Density and elastic constant C44 of crystals that contain tantalum

Listed below are 11 crystals that contain tantalum together with their density and elastic constant C44. These quantities were computed at the MACE-MPA-0 level, and MACE was used for all calculations.

\begin{tabular}{lrr}
\hline
crystal & density (g/cm³) & C44 (GPa) \\
\hline
YTaSi2O8 (I-4m2) & 5.5 & 76 \\
TaNb5N6 (P3m1) & 7.8 & 41 \\
TaAl2Ni (Heusler) & 8.6 & 31 \\
ZrTaPb2O6 (P4/mmm) & 9.1 & 46 \\
TaAlNiAg (F-43m) & 10.2 & 59 \\
TaFe3 (Cu3Au type) & 11.5 & 100 \\
Ta2VC3 (P-3m1) & 11.8 & 223 \\
Hf4TaC5 (I4/mmm) & 13.0 & 209 \\
Ta6RhIr (Pm-3) & 16.9 & 77 \\
TiTaIr4 (F-43m) & 17.3 & 112 \\
TaW2 (I4/mmm) & 18.2 & 106 \\
\hline
\end{tabular}

The highest density in the table is found for TaW2 (18.2 g/cm³), and the lowest for YTaSi2O8 (5.5 g/cm³). A higher density is generally accompanied by a higher elastic constant C44, although the trend is not strict. Contrary to this tendency, TaW2 has a higher density than Ta2VC3 (18.2 g/cm³ against 11.8 g/cm³), while its elastic constant C44 is lower (106 GPa against 223 GPa). The trend is not followed by TaAl2Ni and YTaSi2O8 either. With 8.6 g/cm³, TaAl2Ni has the higher density of the two (compared with 5.5 g/cm³ for YTaSi2O8), but its elastic constant C44 of 31 GPa is lower than that of YTaSi2O8, 76 GPa.

Calculations of this kind do not establish whether all of these crystals can be made, and some of them exist only on paper.